**Calculated band gap and formation energy for crystals of space group Amm2 that contain sulfur**

We start from a table of 17 crystals of space group Amm2 that contain sulfur. The columns give the band gap and formation energy, which were obtained from PBE calculations run in GPAW 26.7.0. Note the difference in kind here: the mean atomic mass comes from the formula alone, not from the calculations.

```
crystal     band gap (eV)  mean atomic mass (u)  formation energy (eV/atom)
Ga2In6Te7S           0.00                109.60                     -0.3051
Hf3P2Se2S            0.00                 98.43                     -0.9769
Ag4SeS               0.66                 90.42                     -0.0630
Ba2Zr2Se5S           0.00                 88.40                     -1.6491
Cd4TeS3              0.22                 84.18                     -0.5745
Sr2Zr2Se5S           0.00                 78.46                     -1.5144
Ca2Zr2Se5S           0.00                 68.95                     -1.3818
ZnCd3S4              1.11                 66.36                     -0.6833
TaNbS5               0.00                 62.02                     -0.6332
Zn4TeS3              0.64                 60.66                     -0.6775
Zn3CdS4              1.56                 54.60                     -0.7616
Zn4SeS3              1.61                 54.58                     -0.7865
Mg2Zn2TeS3           1.03                 50.39                     -0.9527
MgZn3SeS3            1.82                 49.45                     -0.9416
CsNa2S3              1.25                 45.84                     -0.8129
RbNa2S3              1.15                 37.94                     -0.8307
Li3PSeS3             2.39                 28.37                     -0.8917
```

Splitting the table helps here. The 3 crystals that contain zirconium average 0.00 eV in band gap, while the rest average 0.96 eV. As a rule, a higher mean atomic mass tends to come with a smaller band gap in this table, though not in every case. Compare Ag4SeS and TaNbS5. Ag4SeS has the higher mean atomic mass, 90.42 u against 62.02 u. But its band gap, 0.66 eV, is larger than the 0.00 eV of TaNbS5.